**Crystals of space group C2/m compared by band gaps**

The rows hold 8 crystals of space group C2/m. Their band gaps are calculated values, obtained with LDA in CP2K. All crystal structures had been relaxed with PBE before these calculations. Mean atomic masses follow from the formulas. They are not results of the calculations.

\begin{tabular}{lrr}
\hline
crystal & mean atomic mass (u) & band gap (eV) \\
\hline
Mg5ZnO6 & 23.57 & 3.15 \\
ScAlO3 & 23.99 & 3.88 \\
Si4C & 24.87 & 0.00 \\
ScGaO3 & 32.54 & 3.13 \\
ScInO3 & 41.55 & 2.72 \\
NiCu6 & 62.85 & 0.00 \\
CrGa4 & 66.18 & 0.00 \\
GeSnSb4Te8 & 121.37 & 0.00 \\
\hline
\end{tabular}

Replacing one element by the next in its group gives ScAlO3 3.88 eV, ScGaO3 3.13 eV, ScInO3 2.72 eV. The band gap decreases each time. Sort the rows by mean atomic mass, and the band gap mostly falls.

Exceptions exist. Take ScInO3: its mean atomic mass, 41.55 u, is higher than that of Si4C, 24.87 u. Yet its band gap, 2.72 eV, is larger than that of Si4C, 0.00 eV. The mean band gap is 3.22 eV for the 4 crystals that contain oxygen, and 0.00 eV for the rest.